**Table: change in volume per atom, density of states near the Fermi level and distance to the site's neighbours for point defects in crystals that contain calcium**

Below are 14 point defects in crystals that contain calcium with their change in volume per atom, density of states near the Fermi level and distance to the site's neighbours, each calculated in VASP using PBE.

```
crystal    crystal structure                                         defect  change in volume (%)  DOS within 0.4 eV of the Fermi level (states/eV per atom)  mean distance to neighbours (Å)
CaN2                  I4/mmm                                          10% C                  1.86                                                       0.44                           1.2136
SrCaCu2O4             I4/mmm                                       12.5% Au                  1.95                                                       0.19                           2.0521
CaCuP               P6_3/mmc                     Ni-doped, cell of 24 atoms                 -0.41                                                       0.15                           2.2714
CaBe2Ge2              P4/nmm                                         25% Ga                 -0.88                                                       0.17                           2.4257
Ca2Si3C                  R32                      P-doped, cell of 24 atoms                  5.01                                                       0.31                           2.4312
CaAlSi                 P-6m2                     Ge-doped, cell of 24 atoms                  0.40                                                       0.36                           2.4580
CaSi2              CdI2 type                     In-doped, cell of 27 atoms                  2.58                                                       0.19                           2.5774
Ca2P                    R-3m  25% O, −1% biaxial strain in the (0001) plane                 -5.24                                                       0.48                           2.5880
CaAl2InAs               P3m1                     Zn-doped, cell of 30 atoms                 -0.23                                                       0.37                           2.7083
CaPd2            cubic Laves                     Cd-doped, cell of 24 atoms                  1.73                                                       0.50                           2.7461
CaZnCd                  Ima2                                         25% Au                 -2.33                                                       0.56                           3.0937
CaPt2            cubic Laves                     Na-doped, cell of 24 atoms                 -0.50                                                       0.56                           3.2154
Ca2LiMg              Heusler                     Cu-doped, cell of 32 atoms                 -1.88                                                       0.90                           3.2693
SrCa3Mg8                P3m1                      Y-doped, cell of 36 atoms                 -0.81                                                       0.72                           3.6784
```

Of all entries, Cu-doped Ca2LiMg has the highest density of states near the Fermi level, 0.90 states/eV per atom, and Ni-doped CaCuP the lowest, 0.15 states/eV per atom. A higher density of states near the Fermi level mostly goes with a larger distance to the site's neighbours. Compare CaN2 with 10% C with In-doped CaSi2: the density of states near the Fermi level of CaN2 with 10% C is higher at 0.44 states/eV per atom (against 0.19 states/eV per atom), but its distance to the site's neighbours of 1.2136 Å is smaller than the 2.5774 Å of In-doped CaSi2.